# Computed Fermi velocity and density of states near the Fermi level across crystals that contain tellurium

Calculated with PBE+D3(BJ) in the unnamed code, the Fermi velocity and density of states near the Fermi level of 15 crystals that contain tellurium are collected in the table below.

```
crystal,structure,mean Fermi velocity (×10⁵ m/s),DOS within 0.2 eV of the Fermi level (states/eV per atom)
AlAgTe2,Amm2,9.1,0.24
AlCuTe2,Amm2,8.7,0.24
SnTeSe,R3m,6.7,0.60
SnTeS,R3m,6.5,0.61
NaAlTe2,Amm2,6.2,0.40
KAlTe2,Amm2,6.0,0.43
ZrTe2,CdI2 type,5.3,0.34
Cu2TeSe,Pmm2,5.3,0.45
HfTe2,CdI2 type,5.1,0.30
TiTe2,CdI2 type,4.5,0.48
Cu2TeS,P4mm,4.5,0.60
ZrTeSe,P3m1,4.2,0.26
HfTeS,P3m1,3.9,0.22
TiTeSe,P3m1,3.9,0.42
Ni2TeSe,P4mm,3.6,0.91
```

There is no evident trend linking density of states near the Fermi level to Fermi velocity in the data below. Of the crystals in the table, 4 contain aluminium. Their mean Fermi velocity is 7.5 ×10⁵ m/s, compared with 4.9 ×10⁵ m/s for the remainder. The series TiTe2 4.5 ×10⁵ m/s, ZrTe2 5.3 ×10⁵ m/s, HfTe2 5.1 ×10⁵ m/s replaces one element by the next one down its group. Fermi velocity goes up at some steps and down at others. Of all entries, AlAgTe2 has the highest Fermi velocity at 9.1 ×10⁵ m/s, while Ni2TeSe has the lowest at 3.6 ×10⁵ m/s.